This page gathers bulk modulus, minimum direct gap and minimum optical phonon frequency for 10 crystals of space group C2/m. None of these numbers are measured. They come from PBEsol calculations run in the unnamed plane-wave code.

<table>
<tr><th>crystal</th><th>bulk modulus (GPa)</th><th>minimum direct gap (eV)</th><th>min. optical phonon at Γ (cm⁻¹)</th></tr>
<tr><td>Cs2BiSbTe4</td><td>27.6</td><td>1.2</td><td>42.5</td></tr>
<tr><td>GaInS3</td><td>63.1</td><td>0.3</td><td>-86.2</td></tr>
<tr><td>Si4Ge</td><td>88.8</td><td>0.8</td><td>90.5</td></tr>
<tr><td>ThZr2O6</td><td>140.8</td><td>4.6</td><td>107.5</td></tr>
<tr><td>ThHf2O6</td><td>144.3</td><td>5.0</td><td>98.1</td></tr>
<tr><td>ScAl2Cu3O6</td><td>167.9</td><td>2.1</td><td>70.7</td></tr>
<tr><td>Y3Sc2GaN6</td><td>181.8</td><td>0.4</td><td>-175.8</td></tr>
<tr><td>Y3Sc2AlN6</td><td>185.6</td><td>0.2</td><td>-237.3</td></tr>
<tr><td>Sc3Al2InN6</td><td>211.8</td><td>0.8</td><td>-144.7</td></tr>
<tr><td>Si3Ge2SnN8</td><td>254.7</td><td>1.2</td><td>118.3</td></tr>
</table>

- On the whole, a larger minimum direct gap goes with a higher minimum optical phonon frequency in this table. Expect some exceptions.
- Compare Cs2BiSbTe4 with Si4Ge: Cs2BiSbTe4 has a larger minimum direct gap (1.2 eV versus 0.8 eV), and still its minimum optical phonon frequency of 42.5 cm⁻¹ is lower than the 90.5 cm⁻¹ of Si4Ge.
- The largest minimum direct gap in the table belongs to ThHf2O6 (5.0 eV). The smallest minimum direct gap belongs to Y3Sc2AlN6 (0.2 eV).
- Averaged over the 3 crystals that contain oxygen, the minimum direct gap is 3.9 eV, compared with 0.7 eV for the rest.

A word on reading the table: frequencies listed as negative are really imaginary. Their presence tells us that this form of the structure is not stable.